### Mean nearest-neighbour distance, Fermi velocity, formation energy and density of states near the Fermi level of crystals of space group R3m that contain ruthenium

This table contains 7 crystals of space group R3m that contain ruthenium with their mean nearest-neighbour distance, Fermi velocity, formation energy and density of states near the Fermi level, calculated with PBE in VASP 6.6.1.

| crystal | mean nearest-neighbour distance (Å) | mean Fermi velocity (×10⁵ m/s) | formation energy (eV/atom) | DOS within 0.2 eV of the Fermi level (states/eV per atom) |
|---|---|---|---|---|
| Co2NiRu | 2.4999 | 2.73 | 0.1331 | 1.402 |
| MgRuAs2 | 2.4204 | 3.30 | 0.0629 | 0.919 |
| MgRuP2 | 2.3178 | 3.35 | −0.1116 | 0.874 |
| CrRuCN | 1.9876 | 1.62 | 0.2726 | 0.826 |
| MgRuSb2 | 2.6788 | 4.03 | 0.2664 | 0.746 |
| TiRuCN | 2.0232 | 2.44 | −0.4065 | 0.667 |
| RuWN | 2.1598 | 3.21 | 0.1023 | 0.530 |

Mean nearest-neighbour distance ranges from 1.9876 Å for CrRuCN to 2.6788 Å for MgRuSb2. Fermi velocity and mean nearest-neighbour distance tend to rise together across the table.

The tendency does not hold for MgRuP2 compared with Co2NiRu. Although MgRuP2 has the higher Fermi velocity (3.35 ×10⁵ m/s, against 2.73 ×10⁵ m/s for Co2NiRu), its mean nearest-neighbour distance of 2.3178 Å is smaller than the 2.4999 Å of Co2NiRu. Mean nearest-neighbour distance increases at every step down the group in the series MgRuP2 2.3178 Å, MgRuAs2 2.4204 Å, MgRuSb2 2.6788 Å.